### Data on formation energy and net spin moment per atom for crystals of space group I4/mcm

Using VASP 6.6.1 with PBE, we calculated the formation energy and net spin moment per atom of 11 crystals of space group I4/mcm, and the results are collected in the table. Mean atomic mass is not a calculated result but follows from the chemical formula.

```
crystal,formation energy (eV/atom),net moment per atom (μB),mean atomic mass (u)
MnCr4Bi2,0.475,0.81,97
CrSb2,0.147,0.69,99
CdCoSn4,0.056,0.06,108
ZnNiSn4,-0.003,0.00,100
V5B2As,-0.696,0.00,44
V4MnGeB2,-0.565,0.00,44
MgCoSn4,-0.046,0.00,93
V5GaC2,-0.382,0.00,44
TiTa4Ni3,-0.157,0.00,118
Co3GeB,-0.141,0.00,52
CaNi4Sn2,-0.339,0.00,73
```

Across the table, formation energy mostly increases along with net spin moment per atom, so a larger net spin moment per atom tends to mean a higher formation energy. Splitting the table, the 3 crystals that contain vanadium average −0.548 eV/atom in formation energy, while the others average −0.001 eV/atom. Among all entries, MnCr4Bi2 shows the highest formation energy (0.475 eV/atom) and V5B2As the lowest (−0.696 eV/atom).